Below are the band gaps of 6 crystals that contain magnesium, as calculated using HSEsol in VASP. All structures were first relaxed at the PBEsol level. The mean atomic mass is derived from the formula, not from the calculations.

| crystal | band gap (eV) | mean atomic mass (u) |
|---|---|---|
| Cs2MgZnF6 (Fm-3m) | 7.610 | 46.9 |
| Mg2CrWO8 (Amm2) | 3.851 | 34.4 |
| Mg2Zn3CdS6 (P31m) | 3.267 | 45.8 |
| NaMgSb (P4/nmm) | 1.587 | 56.4 |
| MgHgTeSe (Pmm2) | 1.156 | 107.9 |
| Mg6BiAs3 (Cm) | 1.050 | 58.0 |

Of the crystals listed, Cs2MgZnF6 has the largest band gap (7.610 eV) and Mg6BiAs3 the smallest (1.050 eV). Broadly, band gap and mean atomic mass move in opposite directions: where the band gap is larger, the mean atomic mass is usually lower. Cs2MgZnF6 and Mg2CrWO8 are an exception: the band gap of Cs2MgZnF6 is larger (7.610 eV against 3.851 eV), but its mean atomic mass of 46.9 u is higher than that of Mg2CrWO8 (34.4 u).